# Change in volume per atom and distance to the site's neighbours of point defects in crystals that contain silicon

The 10 point defects in crystals that contain silicon in the table come with their change in volume per atom and distance to the site's neighbours. These are r2SCAN results from GPAW.

```
crystal,crystal structure,defect,change in volume (%),mean distance to neighbours (Å)
NiSi,P2_13,25% Al,11.327,2.521
Si3N4,Fd-3m,16.7% Sb,11.162,1.996
PdPtSi2,Pmn2_1,25% Sb,10.300,2.820
Pd4Pt2Si3,Amm2,16.7% Sb,4.982,2.649
CoSi,P2_13,"Sn-doped, cell of 32 atoms",2.824,2.625
SiGe4,C2/m,25% As,2.144,2.511
Si11Sn,Cm,9.09% Ga,1.293,2.443
Ti5Si3,P6_3/mcm,10% Nb,0.250,3.002
Si,Ia-3,3.12% As,0.040,2.446
WMo2Si6,C222,"Re-doped, cell of 36 atoms",-0.178,2.618
```

The largest change in volume per atom in the table belongs to NiSi with 25% Al, at 11.327 %. The smallest belongs to Re-doped WMo2Si6, at -0.178 %. Sorting by distance to the site's neighbours does not bring any clear order into the change in volume per atom. The distance to the site's neighbours of NiSi with 25% Al (2.521 Å) is close to that of SiGe4 with 25% As (2.511 Å). The change in volume per atom, however, is 11.327 % for NiSi with 25% Al and 2.144 % for SiGe4 with 25% As.